### Point defects in crystals that contain aluminium and their calculated maximum gap near the Fermi level and change in volume per atom

Calculated values of the maximum gap near the Fermi level and change in volume per atom for 7 point defects in crystals that contain aluminium are summarized below. The calculations used PBE as implemented in VASP 6.6.1.

```
crystal    crystal structure                                            defect  max. gap near the Fermi level (eV)  change in volume (%)
Al2GaN3                 P3m1                                          8.33% Mg                               2.936                 1.189
Al4GaN5                  R3m                                              5% O                               2.585                 0.225
ScAl2GaN4                 Pm  6.25% O, +1.6% biaxial strain in the (001) plane                               2.507                 0.149
AlAs                wurtzite                        Be-doped, cell of 36 atoms                               1.689                −1.512
Al2GaInP4                 Pm                        Hg-doped, cell of 32 atoms                               1.055                −0.245
AlGaSbAs                P3m1                                          11.1% Si                               0.299                −0.437
AlIn3N4                  R3m                        Sc-doped, cell of 32 atoms                               0.240                −0.623
```

In general, the maximum gap near the Fermi level is larger where the change in volume per atom is larger, with some exceptions. AlGaSbAs with 11.1% Si runs against this trend. Its change in volume per atom is larger than that of Be-doped AlAs (−0.437 % against −1.512 %), yet its maximum gap near the Fermi level is smaller (0.299 eV against 1.689 eV). Averaged over the 4 crystals that contain nitrogen, the maximum gap near the Fermi level is 2.067 eV. For the remaining crystals, the average is 1.014 eV.